Crystals of space group P6_3mc that contain sulfur, calculated lattice parameter a, density and band gap

The table lists lattice parameter a, density and band gap for 8 crystals of space group P6_3mc that contain sulfur, calculated with vdW-DF-cx in SIESTA.

| crystal | a (Å) | density (g/cm³) | band gap (eV) |
|---|---|---|---|
| CdS | 4.127 | 4.84 | 1.2 |
| BiSCl | 4.048 | 5.54 | 1.5 |
| SnSeS | 3.796 | 5.21 | 0.4 |
| GaInS2 | 3.735 | 4.32 | 1.0 |
| TiSeS | 3.454 | 4.29 | 0.0 |
| TaCuS2 | 3.329 | 7.97 | 0.0 |
| TaAgS2 | 3.298 | 8.27 | 0.0 |
| WSeS | 3.234 | 8.52 | 0.9 |

By and large, the crystals with the larger band gap are also those with the larger lattice parameter a. Compare WSeS with TiSeS. With 0.9 eV, WSeS has the larger band gap (against 0.0 eV), yet its lattice parameter a of 3.234 Å is smaller than the 3.454 Å of TiSeS.